## Formation energies of crystals of space group P4mm that contain antimony

Here we turn to 8 crystals of space group P4mm that contain antimony. Their formation energies, as calculated with PBE in VASP, are listed in the table that follows. We should add that the mean atomic mass does not come from the calculations, since it is fixed by the chemical formula alone.

| crystal | mean atomic mass (u) | formation energy (eV/atom) |
|---|---|---|
| Rb2Mg2BiSb | 92 | -0.5250 |
| Zn2PbSbP | 98 | 0.0643 |
| BaHfSb2S2 | 104 | -0.9701 |
| Ge3Sb5 | 103 | 0.1561 |
| Co2Cu2SbAs | 74 | -0.0414 |
| Sn3Sb5 | 121 | 0.0145 |
| K2Mg2BiSb | 76 | -0.5371 |
| BaPd2SbP | 101 | -0.7343 |

The formation energy ranges from -0.9701 eV/atom for BaHfSb2S2 up to 0.1561 eV/atom for Ge3Sb5. In this table, the mean atomic mass and the formation energy show no clear relation to each other.